The 17 crystals that contain germanium in this table are compared by longitudinal speed of sound, elastic constant C11 and density. The calculations used PBEsol and were run in the unnamed code.

```
crystal	structure	longitudinal speed of sound (km/s)	C11 (GPa)	density (g/cm³)
GeO2	Pa-3	8.341	458.7	6.6
Sr2HfGeO6	Fm-3m	6.771	333.1	7.1
Ca6SiGeO2	P4/mmm	6.674	137.0	3.1
Mo3Ge	Pm-3n	6.518	469.8	10.1
Si3Ge2SnC2	P3m1	6.389	173.0	4.6
SiGe	zinc blende	6.329	137.8	3.9
SiGe	wurtzite	6.311	166.5	3.9
WGeC2	R3m	5.884	366.9	9.4
WSiGe	P3_212	5.869	379.6	11.2
ThGeO4	I4_1/amd	5.779	290.9	7.2
GeS	rock salt	5.608	199.5	4.6
Ca2Ge	antifluorite	5.003	83.2	2.8
TaWGe	I4mm	4.668	311.2	15.2
NiPtGe	P4/nmm	4.439	258.2	13.5
Ge3TeSeS	P3m1	3.930	115.2	5.6
In2GeTe	I-42d	3.487	57.9	5.5
Ag2HgGeSe4	I-42m	3.423	67.3	6.5
```

TaWGe has the highest density in the table (15.2 g/cm³). The lowest density is found for Ca2Ge (2.8 g/cm³). Sorted by density, the crystals fall roughly into the same order by elastic constant C11. A higher density usually comes with a higher elastic constant C11. NiPtGe and GeO2 run against this tendency. Although the density of NiPtGe is higher, 13.5 g/cm³ as against 6.6 g/cm³, its elastic constant C11 (258.2 GPa) is lower than that of GeO2 (458.7 GPa). In the same way, the elastic constant C11 of Ag2HgGeSe4 (67.3 GPa) is lower than that of SiGe (wurtzite) (166.5 GPa), even though Ag2HgGeSe4 has the higher density of the two (6.5 g/cm³ and 3.9 g/cm³ respectively). The mean density is 11.9 g/cm³ for the 3 crystals that contain tungsten and 6.1 g/cm³ for all others. Whether every crystal listed here can actually be made is not settled by such calculations, and some are known only on paper.